The mean nearest-neighbour distance and band gap of 9 films that contain oxygen were calculated with PBEsol in VASP and are tabulated below.

```
crystal,crystal structure,film,mean nearest-neighbour distance (Å),band gap (eV)
Sr2PdO3(001),–,"13 Å, Sr at the surface",2.169,0.25
GeTe2O6(010),P2_1/c,10.3 Å,1.896,2.53
In2O3(001),C2/m,13.2 Å,2.128,0.76
YZnPO(11-20),R-3m,5.8 Å,2.259,1.18
HfGeO4(100),I-4m2,3.8 Å,1.864,3.23
Mg2ZnHgO4(110),–,"8 Å, Hg at the surface",2.088,0.00
SiCO4(110),C222_1,13.3 Å,1.397,2.90
Mg4ZnO5(110),I4/mmm,4.2 Å,2.101,2.43
SrCaTi2O6(100),I-42m,5.4 Å,1.946,3.24
```

The mean nearest-neighbour distance broadly runs against the band gap: crystals whose band gap is larger mostly have a smaller mean nearest-neighbour distance. YZnPO(11-20) departs from this: its band gap is larger than that of Mg2ZnHgO4(110) (1.18 eV against 0.00 eV), yet its mean nearest-neighbour distance is larger (2.259 Å against 2.088 Å). The largest band gap, 3.24 eV, belongs to SrCaTi2O6(100), the smallest, 0.00 eV, to Mg2ZnHgO4(110).